**On the density and mean nearest-neighbour distance of crystals of space group R-3m**

For 8 crystals of space group R-3m, the density and mean nearest-neighbour distance were computed with VASP using PBEsol. The values are collected in the table below. Unlike the other columns, the mean atomic mass requires no calculation, since it is fixed by the formula.

| crystal | density (g/cm³) | mean atomic mass (u) | mean nearest-neighbour distance (Å) |
|---|---|---|---|
| Ta7Cu6 | 14.3 | 126.76 | 2.567 |
| Ni3Au3Sn2 | 13.2 | 125.55 | 2.582 |
| CuAg3Ru4 | 11.5 | 98.93 | 2.681 |
| TaNbSi2 | 8.3 | 82.51 | 2.550 |
| AlCu7 | 8.3 | 58.98 | 2.526 |
| Si4Sn | 3.4 | 46.21 | 2.393 |
| Ti8C5 | 4.7 | 34.08 | 2.097 |
| AlSi2 | 2.7 | 27.72 | 2.504 |

The table shows a general tendency for the mean atomic mass to rise with the mean nearest-neighbour distance, even if individual crystals depart from it. Counter to this trend, the mean nearest-neighbour distance of CuAg3Ru4 (2.681 Å) is larger than that of Ta7Cu6 (2.567 Å), and yet the mean atomic mass of CuAg3Ru4 (98.93 u) is lower than that of Ta7Cu6 (126.76 u).